# Electron affinity, band gap and ionisation energy of films with (110) faces

The table below holds the electron affinity, band gap and ionisation energy for 8 films with (110) faces. All values are computed with PBE0@PBE in GPAW. All structures come from an earlier relaxation with r2SCAN, and I used them as they were.

```
crystal	crystal structure	film	electron affinity (eV)	band gap (eV)	ionisation energy (eV)
Al3As2P(110)	–	12 Å, P at the surface	3.82	2.3	6.161
AgGaS2(110)	I-42d	14.0 Å	3.75	3.4	7.169
BN(110)	zinc blende	6.4 Å	3.45	4.4	7.880
SiO2(110)	I-42d	10.6 Å	3.44	6.5	9.904
SiGeO4(110)	C222_1	10.0 Å	3.29	6.5	9.747
CaSe(110)	rock salt	6.2 Å	2.09	2.9	4.975
MgO(110)	rock salt	6.0 Å	2.08	4.4	6.446
Rb2Se(110)	antifluorite	23.0 Å	1.33	3.1	4.426
```

As a rule, the band gap is larger where the ionisation energy is higher, though not in every case. Against this tendency, the band gap of Al3As2P(110) (2.3 eV) is smaller than that of Rb2Se(110) (3.1 eV), although Al3As2P(110) has a higher ionisation energy (6.161 eV against 4.426 eV). The ionisation energy is highest for SiO2(110), at 9.904 eV, and lowest for Rb2Se(110), at 4.426 eV. For the 3 crystals that contain oxygen, the ionisation energy averages 8.699 eV, against 6.122 eV for the remaining ones.